Worked example: volume per atom, density and formation energy of crystals that contain selenium

We look at 11 crystals that contain selenium. The table gives their volume per atom, density and formation energy. The values were calculated in VASP with PBEsol. The mean atomic mass was worked out from the formula. It is not a result of the calculations.

```
crystal        structure  volume per atom (Å³)  density (g/cm³)  formation energy (eV/atom)  mean atomic mass (u)
Zn2BeSe3            Immm                  17.1             6.09                     -0.3549                  62.8
Zr2Sn2Te3SeS4         Pm                  26.7             5.24                     -0.7413                  84.2
Zn2TeSe               Cm                  25.1             5.59                     -0.5172                  84.3
Ca2Zr2Te3Se3        Amm2                  30.2             4.85                     -1.1399                  88.2
Zn2Cd2Te2SeS        P3m1                  27.2             5.51                     -0.5004                  90.2
KScHf2Se6           Amm2                  27.7             5.48                     -1.1637                  91.5
Cd2Pb2SeS3          P3m1                  30.0             5.63                     -0.4430                 101.8
CdHgSeS              R3m                  26.8             6.56                     -0.3701                 106.0
Sn3TeSe2            Immm                  27.9             6.36                     -0.3789                 106.9
CdSnPbSe3           I4mm                  25.9             7.21                     -0.4646                 112.5
Zr2Pb2Te3Se3        Amm2                  31.9             6.33                     -0.6731                 121.7
```

CdSnPbSe3 has the highest density in the table, 7.21 g/cm³. The lowest density belongs to Ca2Zr2Te3Se3, with 4.85 g/cm³. There is a trend. A higher density tends to go with a higher formation energy. CdSnPbSe3 has a higher density than Zn2BeSe3 (7.21 g/cm³ against 6.09 g/cm³). Yet its formation energy is lower: -0.4646 eV/atom against -0.3549 eV/atom. Compare Zn2Cd2Te2SeS with KScHf2Se6. The density is almost equal, 5.51 g/cm³ and 5.48 g/cm³. But the formation energy is -0.5004 eV/atom for Zn2Cd2Te2SeS and -1.1637 eV/atom for KScHf2Se6.